## Table of density of states near the Fermi level, mean nearest-neighbour distance, surface energy and work function for films with (100) faces

Calculations with PBEsol in GPAW 26.7.0 were carried out for 13 films with (100) faces, and the resulting density of states near the Fermi level, mean nearest-neighbour distance, surface energy and work function are collected below.

| crystal | crystal structure | film | DOS within 0.2 eV of the Fermi level (states/eV per atom) | mean nearest-neighbour distance (Å) | surface energy (J/m²) | work function (eV) |
|---|---|---|---|---|---|---|
| Al3Sn(100) | I4/mmm | 10.6 Å | 0.404 | 2.95 | 0.7 | 4.19 |
| YTiGe(100) | P4/nmm | 10.0 Å | 1.290 | 2.75 | 1.7 | 3.64 |
| TiTa(100) | Cmmm | 8.1 Å | 1.393 | 2.73 | 2.2 | 3.60 |
| NbW(100) | Cmmm | 8.0 Å | 0.998 | 2.67 | 3.5 | 3.99 |
| ReMo4(100) | C2/m | 12.7 Å | 0.843 | 2.59 | 3.3 | 4.16 |
| WAs2(100) | C2/m | 15.8 Å | 0.562 | 2.55 | 1.4 | 4.64 |
| GaCoAgSb(100) | Pmn2_1 | 9.4 Å | 0.680 | 2.48 | 1.0 | 4.46 |
| PdPtGe2(100) | Pmn2_1 | 7.3 Å | 0.429 | 2.46 | 1.4 | 4.69 |
| PtGe2(100) | Pnnm | 11.6 Å | 0.500 | 2.46 | 1.7 | 4.80 |
| PdPtSiGe(100) | Pmn2_1 | 7.1 Å | 0.392 | 2.40 | 1.5 | 4.77 |
| MoP2(100) | C2/m | 14.7 Å | 0.333 | 2.39 | 1.7 | 4.63 |
| CuSe2(100) | Pnnm | 12.4 Å | 0.479 | 2.39 | 0.5 | 5.02 |
| V2SeS(100) | Pmmn | 9.6 Å | 1.002 | 2.30 | 1.2 | 4.31 |

The mean nearest-neighbour distance is largest for Al3Sn(100), with 2.95 Å, and smallest for V2SeS(100), with 2.30 Å. Crystals with a larger work function tend to have a smaller mean nearest-neighbour distance, though not without exceptions. The tendency does not hold for PtGe2(100) compared with V2SeS(100). With work function values of 4.80 eV and 4.31 eV, their mean nearest-neighbour distances are 2.46 Å and 2.30 Å, so the mean nearest-neighbour distance of PtGe2(100) is larger.